Computed minimum direct gaps for crystals that contain germanium

For 14 crystals that contain germanium, the table reports the minimum direct gaps as calculated with PW91 in FLEUR. The calculations use crystal structures relaxed beforehand with another method, PBE. The mean atomic mass listed here derives from the formula and needs no calculation.

| crystal | minimum direct gap (eV) | mean atomic mass (u) |
|---|---|---|
| Mg2SiGeO6 (R3) | 4.6 | 24.53 |
| Mg2TiGeO6 (R3) | 3.2 | 26.51 |
| TiGeO3 (cubic perovskite) | 2.2 | 33.70 |
| GeO2 (P3_121) | 3.3 | 34.88 |
| GeO2 (Pbcn) | 1.5 | 34.88 |
| Si5Ge (P31m) | 0.7 | 35.51 |
| Ge3SnO8 (C2/m) | 0.9 | 38.72 |
| HfGe3O8 (C2/m) | 1.6 | 43.70 |
| GeSnO3 (cubic perovskite) | 2.5 | 47.87 |
| HfGe2SnO6 (P4/mmm) | 1.6 | 53.85 |
| La3Ge2N3O4 (Immm) | 0.7 | 55.67 |
| Cs2GeCl6 (Fm-3m) | 2.2 | 61.24 |
| Ge2TeS (Pm) | 0.5 | 76.23 |
| Ge2TeSe (R-3m) | 0.3 | 87.96 |

No crystal here exceeds Mg2SiGeO6 in minimum direct gap (4.6 eV), and none falls below Ge2TeSe (0.3 eV). The mean atomic mass and the minimum direct gap mostly run in opposite directions: a higher mean atomic mass usually comes with a smaller minimum direct gap. Compared with Si5Ge, Cs2GeCl6 has a higher mean atomic mass (61.24 u against 35.51 u) and still a minimum direct gap that is larger (2.2 eV against 0.7 eV). The 10 crystals that contain oxygen have a mean minimum direct gap of 2.2 eV, the others a mean of 0.9 eV. A similar mean atomic mass does not mean a similar minimum direct gap: GeO2 (P3_121) has 34.88 u and 3.3 eV, Si5Ge has 35.51 u and 0.7 eV.